## Calculated Fermi velocity and mean nearest-neighbour distance for crystals of two elements

We calculated Fermi velocity and mean nearest-neighbour distance for 12 crystals of two elements with rMS-RPBEl, using VASP. The table gives the results.

| crystal | structure | mean Fermi velocity (×10⁵ m/s) | mean nearest-neighbour distance (Å) |
|---|---|---|---|
| NbSi2 | I4/mmm | 7.03 | 2.679 |
| NiTe2 | CdI2 type | 5.98 | 2.572 |
| NbW | Cmmm | 7.44 | 2.783 |
| MnSi | CsCl type | 3.99 | 2.403 |
| CoSi | CsCl type | 2.56 | 2.402 |
| NbAu2 | P6/mmm | 6.26 | 2.695 |
| Cu2O | antifluorite | 1.07 | 2.223 |
| FeNi3 | Cu3Au type | 3.77 | 2.484 |
| CdTe | rock salt | 5.55 | 3.042 |
| NbS | NiAs type | 5.67 | 2.519 |
| AsTe2 | CdI2 type | 10.12 | 2.925 |
| TaCo3 | Cu3Au type | 3.04 | 2.547 |

In most cases, the mean nearest-neighbour distance increases as the Fermi velocity does. An exception: the Fermi velocity of NbSi2 is higher than that of CdTe (7.03 ×10⁵ m/s against 5.55 ×10⁵ m/s), whereas its mean nearest-neighbour distance is smaller (2.679 Å against 3.042 Å). The 3 crystals that contain tellurium have a mean Fermi velocity of 7.22 ×10⁵ m/s, the others one of 4.54 ×10⁵ m/s. The highest Fermi velocity is found for AsTe2 and the lowest Fermi velocity for Cu2O, at 10.12 ×10⁵ m/s and 1.07 ×10⁵ m/s.